The table lists the Debye temperature, estimated Vickers hardness and longitudinal speed of sound of 15 crystals that contain indium, calculated with PET-OMAD-S in UPET 0.3.1. The mean atomic mass was obtained from the formula of each crystal, not calculated.

```
crystal          structure  elastic Debye temperature (K)  estimated Vickers hardness (GPa)  longitudinal speed of sound (km/s)  mean atomic mass (u)
In2SbAs                R3m                            208                               3.3                               3.626                 106.6
AlIn5Sb4As2             Pm                            212                               3.3                               3.716                 103.2
AlIn3Sb2As2             C2                            225                               3.5                               3.897                  95.6
AlIn7Sb3As2P3           Pm                            234                               3.7                               4.045                  89.9
AlIn2Sb2P               Cm                            234                               3.6                               4.044                  88.5
Al2Ga2In4Sb3As5         Cm                            244                               3.9                               4.080                  87.0
AlGa2InSb2As2           Cm                            257                               4.2                               4.174                  84.3
AlGaIn4As6              Cm                            256                               4.2                               4.215                  83.8
In5As2P3                Cm                            264                               4.3                               4.389                  81.7
InBSbAs                R3m                            290                               5.5                               4.437                  80.6
GaInAsP               Pmm2                            291                               4.8                               4.613                  72.6
In3BAs2P2             Pmm2                            297                               5.0                               4.654                  70.9
Ga3In2As3N2           Imm2                            320                               6.0                               4.850                  69.2
In2BAsP2              Imm2                            348                               6.3                               5.152                  62.9
Al7InSb3As2P3           Pm                            327                               4.8                               5.216                  57.0
```

In2SbAs sits at the bottom of the longitudinal speed of sound range with 3.626 km/s, and Al7InSb3As2P3 at the top with 5.216 km/s. The mean atomic mass is usually lower where the longitudinal speed of sound is higher.

AlIn7Sb3As2P3 runs against this trend: its longitudinal speed of sound is higher than that of AlIn2Sb2P (4.045 km/s against 4.044 km/s), yet its mean atomic mass is higher (89.9 u against 88.5 u). Grouping the crystals by whether they contain boron gives a mean longitudinal speed of sound of 4.748 km/s for the 3 that do and 4.239 km/s for the others.